For 11 crystals of space group R3, we calculated elastic constant C33, minimum optical phonon frequency and mean nearest-neighbour distance with PET-MAD-S 1.6 as implemented in UPET, and the results are collected below.

<table>
<tr><th>crystal</th><th>C33 (GPa)</th><th>min. optical phonon at Γ (cm⁻¹)</th><th>mean nearest-neighbour distance (Å)</th></tr>
<tr><td>K6NbPSe8</td><td>27.82</td><td>19</td><td>2.68</td></tr>
<tr><td>Ga2In2As3F3</td><td>35.76</td><td>21</td><td>2.29</td></tr>
<tr><td>ZrCdAu6Se6</td><td>65.69</td><td>28</td><td>2.52</td></tr>
<tr><td>Ga2In2P3F3</td><td>52.52</td><td>31</td><td>2.23</td></tr>
<tr><td>Hf3Ge3N8</td><td>295.86</td><td>65</td><td>1.89</td></tr>
<tr><td>Hf3Si3N8</td><td>392.15</td><td>76</td><td>1.80</td></tr>
<tr><td>Ru4GeSn3</td><td>249.04</td><td>83</td><td>2.56</td></tr>
<tr><td>Al3Pd4Pb</td><td>191.96</td><td>85</td><td>2.58</td></tr>
<tr><td>Ga7As3P4</td><td>147.97</td><td>87</td><td>2.38</td></tr>
<tr><td>HfCd2GeO6</td><td>197.13</td><td>113</td><td>1.99</td></tr>
<tr><td>Ga2BN3</td><td>555.49</td><td>162</td><td>1.71</td></tr>
</table>

At one end of the mean nearest-neighbour distance range we find K6NbPSe8 with 2.68 Å, and at the other end Ga2BN3 with 1.71 Å. On the whole, a crystal with a larger mean nearest-neighbour distance usually has a lower elastic constant C33. The tendency does not hold for Ru4GeSn3 and Ga2In2P3F3. The mean nearest-neighbour distance is 2.56 Å for Ru4GeSn3 and 2.23 Å for Ga2In2P3F3, while the elastic constant C33 is 249.04 GPa and 52.52 GPa respectively, so the elastic constant C33 of Ru4GeSn3 is higher.